Calculations with r2SCAN in the unnamed code were carried out for 13 point defects in crystals that contain copper, and the resulting density of states near the Fermi level and change in volume per atom are tabulated below.

```
crystal,crystal structure,defect,DOS within 0.4 eV of the Fermi level (states/eV per atom),change in volume (%)
CdCu2SnTe2Se2,Fmm2,"Ag-doped, cell of 32 atoms",0.123,1.5
Hf2Cu,I4/mmm,"10% Zr, −0.8% biaxial strain in the (001) plane",0.516,0.2
AlCu3,P2_1/m,12.5% Zn,0.269,-0.3
Sr2Cu3O5,Cmmm,"Ag-doped, cell of 40 atoms",0.243,1.4
Cu2GeSe3,Imm2,"Cl-doped, cell of 30 atoms",0.281,0.6
Cu3AsS4,I-42m,"N-doped, cell of 32 atoms",0.331,-3.0
Cu2GeS3,Imm2,"Se-doped, cell of 30 atoms",0.118,1.1
CuAu,P4/mmm,"Co-doped, cell of 32 atoms",0.304,0.1
AlCuPt2,P4/mmm,"Au-doped, cell of 32 atoms",0.205,1.6
Cu3AsSe4,I-42m,"S-doped, cell of 32 atoms",0.341,-1.0
CuSn,NiAs type,12.5% In,0.325,-0.5
CoCuSi4,R-3m,"Pd-doped, cell of 24 atoms",0.240,1.2
GaCuS2,Cm,"25% Mg, −1% biaxial strain in the (10-10) plane",0.184,4.6
```

Crystals with a higher density of states near the Fermi level tend to have a smaller change in volume per atom. This does not hold for Hf2Cu with 10% Zr and CuSn with 12.5% In. The density of states near the Fermi level of Hf2Cu with 10% Zr is higher, 0.516 states/eV per atom against 0.325 states/eV per atom, while its change in volume per atom is larger, 0.2 % against -0.5 %. Au-doped AlCuPt2 and Se-doped Cu2GeS3 also run counter to the tendency, since for Au-doped AlCuPt2 a higher density of states near the Fermi level (0.205 states/eV per atom vs. 0.118 states/eV per atom for Se-doped Cu2GeS3) is accompanied by a larger change in volume per atom (1.6 % vs. 1.1 % for Se-doped Cu2GeS3).